# Calculated band gaps for crystals of space group P-3m1

The values in the table are computed ones: the band gaps of 10 crystals of space group P-3m1, from HSE06@PBE runs in GPAW. We did not relax the structures with the same method. They had been relaxed with PBE before these calculations. The mean atomic mass in the table is not a result of the calculations but follows directly from the formula.

| crystal | band gap (eV) | mean atomic mass (u) |
|---|---|---|
| Ga2InN3 | 1.27 | 49 |
| BaMg2Sb2 | 1.39 | 86 |
| Hf2SN2 | 1.90 | 83 |
| KAg3O2 | 2.34 | 66 |
| SnSiO4 | 3.51 | 35 |
| Li3Ta2NbO9 | 3.79 | 41 |
| CsLiI2 | 4.38 | 98 |
| BaCaRe2H18 | 4.72 | 26 |
| Sr2MgNb2PbO9 | 4.79 | 49 |
| Ba3ZrHf2O9 | 5.19 | 67 |

In the band gap column the two ends are Ba3ZrHf2O9 and Ga2InN3: Ba3ZrHf2O9 has the largest band gap with 5.19 eV, and Ga2InN3 the smallest band gap with 1.27 eV. Taken side by side, the mean atomic mass and the band gap of these crystals scatter without a clear pattern. The mean atomic mass of KAg3O2 (66 u) is very close to that of Ba3ZrHf2O9 (67 u), while the band gap is clearly different: 2.34 eV for KAg3O2 and 5.19 eV for Ba3ZrHf2O9.